For 10 point defects in crystals that contain gallium, the table gives maximum shift of a host atom, outward shift of the neighbours and maximum gap near the Fermi level as calculated with PBEsol in VASP.

| crystal | crystal structure | defect | max. shift of a host atom (Å) | mean outward shift of neighbours (Å) | max. gap near the Fermi level (eV) |
|---|---|---|---|---|---|
| AlGa5As3P3 | Pmm2 | As vacancy (site 3 of 3), cell of 23 atoms | 1.1 | −0.2 | 0.25 |
| Ga3In2N5 | R3m | Ga-on-In antisite (site 1 of 2), cell of 30 atoms | 0.2 | −0.2 | 0.30 |
| GaAlSb2 | Pm | Ga vacancy (site 2 of 3), cell of 23 atoms | 0.4 | −0.3 | 0.37 |
| Al2GaSb3 | P3m1 | Ga-on-Al antisite (site 2 of 2), cell of 24 atoms | 0.0 | 0.0 | 0.44 |
| Ga3AsP2 | I-4m2 | P vacancy, cell of 29 atoms | 0.4 | −0.2 | 0.54 |
| GaInP2 | Pm | Ga-on-In antisite (site 1 of 3), cell of 24 atoms | 0.2 | −0.1 | 0.75 |
| Ga2AsP | R3m | As-on-P antisite, cell of 28 atoms | 0.1 | 0.1 | 0.96 |
| GaAlP2 | R3m | Ga-on-Al antisite (site 1 of 2), −2.4% biaxial strain in the (0001) plane, cell of 32 atoms | 0.0 | 0.0 | 1.14 |
| CrGaO3 | R3c | Cr vacancy, cell of 39 atoms | 0.2 | 0.1 | 1.15 |
| Al5GaP6 | P31m | Ga-on-Al antisite (site 1 of 2), cell of 36 atoms | 0.0 | 0.0 | 1.60 |

- The maximum gap near the Fermi level is largest for the Ga-on-Al antisite in Al5GaP6 and smallest for the As vacancy in AlGa5As3P3, at 1.60 eV and 0.25 eV.
- Crystals with a larger maximum gap near the Fermi level mostly have a larger outward shift of the neighbours as well.
- Exceptions exist. For the Ga-on-Al antisite in Al5GaP6, the maximum gap near the Fermi level is 1.60 eV and the outward shift of the neighbours 0.0 Å, for the As-on-P antisite in Ga2AsP they are 0.96 eV and 0.1 Å, so the maximum gap near the Fermi level of the Ga-on-Al antisite in Al5GaP6 is larger while its outward shift of the neighbours is smaller.